The degree of spin polarisation near the Fermi level, net spin moment per atom and density of states near the Fermi level in this table come from r2SCAN calculations in GPAW 26.7.0 and cover 10 crystals that contain zinc.

```
crystal,degree of spin polarisation (%),net moment per atom (μB),DOS within 0.2 eV of the Fermi level (states/eV per atom)
Zn2CdCuO4 (P3m1),97,0.125,0.191
ZnCuSn2O6 (R3),100,0.100,0.421
ZnCo3C (Pm-3m),51,0.915,0.640
Hf2ZnCuO6 (R3),100,0.100,0.446
ZnCuO2 (I-42d),94,0.250,0.477
MnZn (CsCl type),39,1.898,0.469
ZnCo2Ge (Heusler),30,0.223,0.500
CeZnCu (Imm2),65,0.260,1.772
V3Zn (Cu3Au type),10,0.417,0.789
ZnCo (CsCl type),74,0.578,1.542
```

As a rule, the higher the degree of spin polarisation near the Fermi level, the smaller the net spin moment per atom, although the trend is not strict. ZnCo does not fit the trend. Compared with ZnCo2Ge, its degree of spin polarisation near the Fermi level is higher (74 % against 30 %), while its net spin moment per atom is larger (0.578 μB against 0.223 μB). I also found ZnCo3C and V3Zn going against it. With 51 % against 10 %, ZnCo3C has a higher degree of spin polarisation near the Fermi level than V3Zn, while its net spin moment per atom of 0.915 μB is larger than that of V3Zn, which is 0.417 μB. For the crystals that contain copper, 5 in all, the net spin moment per atom averages 0.167 μB. For the remaining ones it averages 0.806 μB.